Substitution energy and distance to the site's neighbours across germanium-doped crystals

So we have 11 germanium-doped crystals. For each, the table shows the substitution energy and distance to the site's neighbours, calculated with PBEsol. The code was the unnamed code.

<table>
<tr><th>crystal</th><th>crystal structure</th><th>defect</th><th>substitution energy (eV)</th><th>mean distance to neighbours (Å)</th></tr>
<tr><td>CdCN2</td><td>R-3m</td><td>Ge-doped, cell of 64 atoms</td><td>2.91</td><td>1.684</td></tr>
<tr><td>LiTaO3</td><td>R3c</td><td>Ge-doped, cell of 40 atoms</td><td>9.12</td><td>2.282</td></tr>
<tr><td>NbN</td><td>WC type</td><td>Ge-doped, cell of 36 atoms</td><td>4.49</td><td>2.339</td></tr>
<tr><td>Ga3InP4</td><td>Amm2</td><td>Ge-doped, cell of 32 atoms</td><td>1.29</td><td>2.452</td></tr>
<tr><td>NiPdSi</td><td>Amm2</td><td>Ge-doped, cell of 27 atoms</td><td>0.81</td><td>2.453</td></tr>
<tr><td>NiPt3Si4</td><td>Pm</td><td>Ge-doped, cell of 32 atoms</td><td>0.54</td><td>2.511</td></tr>
<tr><td>Ga3In5Ir4</td><td>P-43m</td><td>Ge-doped, cell of 24 atoms</td><td>0.20</td><td>2.596</td></tr>
<tr><td>Al6Co3NiRu2</td><td>Pmmm</td><td>Ge-doped, cell of 24 atoms</td><td>0.60</td><td>2.657</td></tr>
<tr><td>NbMo3As4</td><td>Pm</td><td>Ge-doped, −1% biaxial strain in the (001) plane, cell of 32 atoms</td><td>0.43</td><td>2.683</td></tr>
<tr><td>NaSn2</td><td>C2/m</td><td>Ge-doped, cell of 24 atoms</td><td>0.22</td><td>2.762</td></tr>
<tr><td>ThAl2</td><td>cubic Laves</td><td>Ge-doped, cell of 24 atoms</td><td>-0.19</td><td>2.860</td></tr>
</table>

The distance to the site's neighbours and the substitution energy mostly pull in opposite directions. The crystals with the larger distance to the site's neighbours tend to have the lower substitution energy. The trend isn't perfect. Compare Ge-doped NbMo3As4 with Ge-doped Ga3In5Ir4. Distance to the site's neighbours: 2.683 Å and 2.596 Å. Substitution energy: 0.43 eV and 0.20 eV. So Ge-doped NbMo3As4 has the larger distance to the site's neighbours, but its substitution energy is higher. Which crystal has the largest distance to the site's neighbours? That's Ge-doped ThAl2, at 2.860 Å. The smallest belongs to Ge-doped CdCN2, at 1.684 Å.